This table summarises the maximum gap near the Fermi level and maximum atomic spin moment of 6 aluminium vacancies. The values are not measured but were calculated with LDA in VASP 6.6.1. Prior to these calculations, all structures were relaxed with r2SCAN.

```
crystal     crystal structure                                       defect  max. gap near the Fermi level (eV)  max. spin moment of an atom (μB)
Al2SiO5                  Pnma   Al vacancy (4-fold site), cell of 31 atoms                                4.60                               0.6
Al4GeO8                  C2/m   Al vacancy (4-fold site), cell of 25 atoms                                3.67                               0.6
LuAl2GaO6                  R3   Al vacancy (site 2 of 2), cell of 39 atoms                                3.85                               0.4
Sc3Al4GaN8                 Cm   Al vacancy (site 1 of 4), cell of 31 atoms                                1.98                               0.3
AlAs                 wurtzite                 Al vacancy, cell of 35 atoms                                1.42                               0.2
Al3As2P                 I-4m2  Al vacancy (next to 4 As), cell of 29 atoms                                1.10                               0.1
```

The 3 crystals that contain oxygen have a mean maximum atomic spin moment of 0.5 μB, compared with 0.2 μB for the remainder. In general, the maximum gap near the Fermi level increases with the maximum atomic spin moment, although the correspondence is not strict. The Al vacancy in Al4GeO8 departs from this trend. Its maximum atomic spin moment is larger than that of the Al vacancy in LuAl2GaO6 (0.6 μB against 0.4 μB), yet its maximum gap near the Fermi level is smaller (3.67 eV against 3.85 eV).